**Table of net spin moment per atom and work function for films that contain titanium**

The table contains 13 films that contain titanium. For each crystal it shows the net spin moment per atom and work function, calculated with PBE in VASP.

```
crystal          crystal structure                     film  net moment per atom (μB)  work function (eV)
TiCo2Sn(110)               Heusler                    6.5 Å                      0.01               4.321
TiAl5Co(001)                     –  13 Å, Ti at the surface                      0.04               3.298
TiTa3NbC5(100)                   –   9 Å, Ti at the surface                      0.05               3.979
TiNb3Mn2(0001)                   –  11 Å, Ti at the surface                      0.07               3.164
TiW3Si3Ge2(110)                  –  14 Å, Ti at the surface                      0.12               4.492
Ti4Si3Sn(001)                    –  10 Å, Sn at the surface                      0.12               3.939
ZrTiCu2(001)                     –  12 Å, Zr at the surface                      0.15               3.996
ZrTiCoSi2(100)               I-4m2                    7.6 Å                      0.15               4.079
TiTa4(111)                       –  10 Å, Ti at the surface                      0.22               3.465
TiRuO4(010)                   Cmmm                    6.7 Å                      0.30               5.802
Ti2In5(001)                      –  13 Å, Ti at the surface                      0.38               3.537
TiTa(110)                        –   9 Å, Ti at the surface                      0.48               3.976
Ti9SnPb2(0001)                   –   7 Å, Pb at the surface                      0.53               4.112
```

For these crystals, the net spin moment per atom and the work function are not related in any obvious way. The largest work function in the table belongs to TiRuO4(010) (5.802 eV), and the smallest to TiNb3Mn2(0001) (3.164 eV).